# Density, formation energy and minimum direct gap of crystals of space group I4/mmm that contain selenium

I calculated the density, formation energy and minimum direct gap of 11 crystals of space group I4/mmm that contain selenium with PBEsol in VASP, and the table below lists the results.

```
crystal,density (g/cm³),formation energy (eV/atom),minimum direct gap (eV)
Mg3SeS2,3.26,-1.401,2.8
Sr3SeO2,4.70,-2.305,2.2
Sr5Se4O,4.63,-2.091,1.7
Ca5Se4O,3.79,-2.103,1.7
MgPb2TeSe2,7.29,-0.640,0.9
CdPb4Se5,8.11,-0.507,0.4
MgGe2SeS2,4.44,-0.605,0.4
Pb3Te2Se,8.32,-0.410,0.3
Pb5Se3S2,8.12,-0.538,0.2
Pb3Se2S,8.16,-0.536,0.1
Pb3SeS2,7.95,-0.540,0.1
```

Where the density is higher, the formation energy is usually higher too. The rule is not strict. One exception is Sr3SeO2: its density is higher than that of Mg3SeS2 (4.70 g/cm³ against 3.26 g/cm³), yet its formation energy is lower (−2.305 eV/atom against −1.401 eV/atom). Of all rows, Pb3Te2Se shows the highest formation energy, at −0.410 eV/atom. The lowest formation energy belongs to Sr3SeO2, at −2.305 eV/atom. Mean formation energy: −2.166 eV/atom over the 3 crystals that contain oxygen, −0.647 eV/atom over all others.